**Volume per atom, elastic constant C11 and shear modulus of crystals of the Cu3Au type**

The table lists the volume per atom, elastic constant C11 and shear modulus of 14 crystals of the Cu3Au type, calculated with PET-OMat-S in UPET 0.3.1.

| crystal | volume per atom (Å³) | C11 (GPa) | shear modulus (GPa) |
|---|---|---|---|
| Fe3Pt | 13.058 | 154.47 | 38 |
| Al3Rh | 14.513 | 207.69 | 50 |
| Cu3Pd | 12.767 | 195.18 | 56 |
| Pt3Ru | 15.159 | 309.43 | 79 |
| ZrZn3 | 16.867 | 112.68 | 38 |
| Ru3Ge | 14.187 | 251.95 | 24 |
| ScSi3 | 15.532 | 95.79 | 28 |
| La3In | 32.649 | 47.93 | 16 |
| Co3Pd | 12.118 | 238.65 | 88 |
| Mg3Sc | 22.967 | 46.18 | 16 |
| Mg3Ni | 17.595 | 72.43 | 27 |
| Ni3Ru | 11.656 | 273.08 | 86 |
| NiMo3 | 14.457 | 228.33 | 46 |
| Co3Mo | 11.483 | 346.64 | 120 |

With some exceptions, the crystals with larger volumes per atom are those with lower shear moduli. Pt3Ru and Fe3Pt run against this tendency. Although the volume per atom of Pt3Ru is larger, 15.159 Å³ as against 13.058 Å³, its shear modulus (79 GPa) is higher than that of Fe3Pt (38 GPa). Another exception is ZrZn3. Its volume per atom of 16.867 Å³ is larger than the 14.187 Å³ of Ru3Ge, yet its shear modulus, 38 GPa, is higher than that of Ru3Ge (24 GPa). The volume per atom ranges from 11.483 Å³ for Co3Mo to 32.649 Å³ for La3In.